## Computed elastic constant C13, longitudinal speed of sound, Poisson's ratio and c-axis thermal expansion coefficient at 300 K for a set of crystals of space group R3m

The table lists the elastic constant C13, longitudinal speed of sound, Poisson's ratio and c-axis thermal expansion coefficient at 300 K of 8 crystals of space group R3m, calculated with PET-OMAD-S in UPET.

```
crystal	C13 (GPa)	longitudinal speed of sound (km/s)	Poisson's ratio	c-axis thermal expansion coefficient at 300 K (×10⁻⁶/K)
GaInAs2	31.4	4.199	0.284	9.98
GaInP2	40.2	5.064	0.291	7.40
Ga3AlAs4	32.1	4.829	0.259	6.15
GaBP2	57.0	7.163	0.250	1.19
Si3Ge	42.0	6.800	0.256	3.70
GaInN2	85.6	6.029	0.301	3.71
Al3GaAs3P	36.7	5.598	0.273	3.72
Zn2TeS	34.5	4.229	0.310	25.91
```

The tendency is clear but not strict: a larger c-axis thermal expansion coefficient at 300 K usually means a lower longitudinal speed of sound. Compare GaInP2 with Ga3AlAs4: c-axis thermal expansion coefficient at 300 K 7.40 ×10⁻⁶/K against 6.15 ×10⁻⁶/K, longitudinal speed of sound 5.064 km/s against 4.829 km/s. The c-axis thermal expansion coefficient at 300 K of GaInP2 is larger, yet its longitudinal speed of sound is higher.

The 3 crystals that contain arsenic have a mean longitudinal speed of sound of 4.875 km/s, the others one of 5.857 km/s. Of all entries, GaBP2 has the highest longitudinal speed of sound, at 7.163 km/s, and GaInAs2 the lowest, at 4.199 km/s. Longitudinal speed of sound drops steadily down the group: GaInN2 6.029 km/s, GaInP2 5.064 km/s, GaInAs2 4.199 km/s.